Notes on films with (010) faces: electron affinity, surface energy, mean nearest-neighbour distance and minimum direct gap

Calculations with r2SCAN in the unnamed plane-wave code give the electron affinity, surface energy, mean nearest-neighbour distance and minimum direct gap of 10 films with (010) faces. The table collects the results.

| crystal | crystal structure | film | electron affinity (eV) | surface energy (J/m²) | mean nearest-neighbour distance (Å) | minimum direct gap (eV) |
|---|---|---|---|---|---|---|
| Si2N2O(010) | Cmc2_1 | 8.3 Å | 3.2 | 2.271 | 1.6401 | 3.667 |
| La3LuO6(010) | Cm | 3.8 Å | 1.1 | 0.911 | 2.2047 | 3.345 |
| SrW2O6(010) | C2/m | 4.4 Å | 3.6 | 1.089 | 1.8847 | 3.190 |
| NbVO5(010) | Cm | 3.7 Å | 4.5 | 0.577 | 1.7360 | 2.707 |
| TaVO5(010) | P2_1/m | 7.5 Å | 4.9 | 0.646 | 1.7594 | 2.094 |
| SrAgBiSe3(010) | P2_1/m | 10.4 Å | 3.9 | 0.466 | 2.7445 | 1.718 |
| TlAgSe(010) | Pnma | 9.2 Å | 3.4 | 0.287 | 2.7525 | 1.541 |
| Sc3GaIn2N6(010) | C2/m | 14.4 Å | 3.2 | 2.150 | 2.1575 | 1.004 |
| AlGaIn4As6(010) | Cm | 6.3 Å | 4.3 | 0.663 | 2.5404 | 0.999 |
| AlGaIn2Sb4(010) | Cm | 6.8 Å | 4.5 | 0.530 | 2.7066 | 0.683 |

Crystals with a higher surface energy tend to have a smaller mean nearest-neighbour distance. The rule is not strict. Not every pair follows this. La3LuO6(010) has a surface energy of 0.911 J/m², and NbVO5(010) one of 0.577 J/m². The mean nearest-neighbour distance of La3LuO6(010) is larger, however, at 2.2047 Å compared with 1.7360 Å.